## Point defects in crystals that contain nitrogen: change in volume per atom and density of states near the Fermi level

What follows is a table of 14 point defects in crystals that contain nitrogen together with their change in volume per atom and density of states near the Fermi level. The values are not measured but calculated, using PBEsol as implemented in Quantum ESPRESSO 7.5.

```
crystal	crystal structure	defect	change in volume (%)	DOS within 0.4 eV of the Fermi level (states/eV per atom)
TaNb7N8	Pmm2	14.3% V	-2.259	0.24
Zr2NbCN2	Imm2	10% O	0.171	0.35
Ti4NbN5	C2/m	C-doped, cell of 30 atoms	0.419	0.41
Zr3N2	R-3c	C-doped, cell of 30 atoms	0.539	0.48
TaNb3N4	Fmm2	8.33% B	1.135	0.27
Zr2CN	R-3m	25% B	1.436	0.25
Ti3N2	R-3c	25% C	1.718	0.58
TiMoN2	P-6m2	11.1% Sb	1.748	0.35
Ti3CN2	P2_1/m	25% B	2.937	0.30
AlGa3As2N2	P3m1	25% Te	3.299	0.21
TaMoCN	R3m	Ge-doped, cell of 28 atoms	4.324	0.39
Hf2TiCN2	P3m1	Si-doped, cell of 24 atoms	4.542	0.29
TiTa3W2N6	P3m1	16.7% P	6.225	0.39
TaNb4N5	Amm2	20% Cl	11.662	0.31
```

No clear connection between the change in volume per atom and the density of states near the Fermi level can be made out in this table. Ti3N2 with 25% C and TiMoN2 with 11.1% Sb have nearly the same change in volume per atom, 1.718 % and 1.748 %, but their densities of states near the Fermi level differ clearly, at 0.58 states/eV per atom and 0.35 states/eV per atom. Of the crystals listed, TaNb4N5 with 20% Cl has the largest change in volume per atom, 11.662 %, and TaNb7N8 with 14.3% V the smallest, at -2.259 %.